### Ionisation energy, electron affinity and minimum direct gap for a set of films with (11-20) faces

I calculated the ionisation energy, electron affinity and minimum direct gap of 10 films with (11-20) faces with PBE, using SIESTA, and collected the results in the table below. The structures used here had already been relaxed with LDA.

| crystal | crystal structure | film | ionisation energy (eV) | electron affinity (eV) | minimum direct gap (eV) |
|---|---|---|---|---|---|
| ScAlO3(11-20) | R3c | 7.5 Å | 6.429 | 2.6 | 3.8 |
| GaAgO2(11-20) | P3m1 | 4.6 Å | 5.957 | 4.8 | 1.3 |
| ZnHgTeSe(11-20) | R3m | 8.5 Å | 5.106 | 3.6 | 1.5 |
| AlIn4As2P3(11-20) | R3m | 8.2 Å | 5.060 | 3.8 | 1.6 |
| GeSn(11-20) | R-3m | 4.3 Å, H-capped | 4.863 | 3.2 | 2.0 |
| GaAlSb2(11-20) | R3m | 4.3 Å | 4.796 | 3.5 | 1.5 |
| AlInSbAs(11-20) | P3m1 | 8.5 Å | 4.786 | 3.7 | 1.4 |
| MgSnN2(11-20) | R3m | 6.7 Å | 4.768 | 4.3 | 0.5 |
| Ge2SnTe2Se(11-20) | P3m1 | 6.2 Å | 4.457 | 4.1 | 0.5 |
| BaCuP(11-20) | P6_3/mmc | 8.2 Å | 2.441 | 2.1 | 0.3 |

- Of all the crystals here, ScAlO3(11-20) has the largest minimum direct gap (3.8 eV) and BaCuP(11-20) the smallest minimum direct gap (0.3 eV).
- Most crystals with a larger minimum direct gap also come out with a higher ionisation energy.
- Compare GeSn(11-20) with GaAgO2(11-20). With 2.0 eV against 1.3 eV, GeSn(11-20) has a larger minimum direct gap, yet its ionisation energy of 4.863 eV is lower than the 5.957 eV of GaAgO2(11-20).
- The mean minimum direct gap comes to 2.1 eV over the 4 crystals that contain aluminium, and to 1.0 eV over all others.